Below are the maximum atomic spin moment and maximum gap near the Fermi level of 8 point defects in crystals that contain phosphorus. All values were calculated with HSE06 using VASP 6.6.1. The crystal structures were relaxed beforehand with r2SCAN.

| crystal | crystal structure | defect | max. spin moment of an atom (μB) | max. gap near the Fermi level (eV) |
|---|---|---|---|---|
| P | – | Si-doped, sheet, cell of 32 atoms | 0.2 | 1.6 |
| AlP | zinc blende | Al vacancy, cell of 53 atoms | 0.3 | 0.8 |
| Al3As2P | P3m1 | Fe-doped, cell of 24 atoms | 3.8 | 1.1 |
| ZnSnP2 | I-42d | Ni-doped, cell of 40 atoms | 1.0 | 0.6 |
| AlInAsP | P3m1 | Si-doped, cell of 36 atoms | 0.1 | 1.6 |
| In3AsP2 | Imm2 | 11.1% Si | 0.1 | 0.7 |
| K4ZnP2 | R-3m | Zn vacancy, cell of 27 atoms | 0.0 | 1.0 |
| Li6PBrO5 | F-43m | P vacancy, cell of 51 atoms | 1.1 | 3.5 |

None of the other crystals reaches the maximum gap near the Fermi level of the P vacancy in Li6PBrO5, which is 3.5 eV, and none goes below that of Ni-doped ZnSnP2, which is 0.6 eV. Knowing the maximum gap near the Fermi level of a crystal in this table tells us little about its maximum atomic spin moment.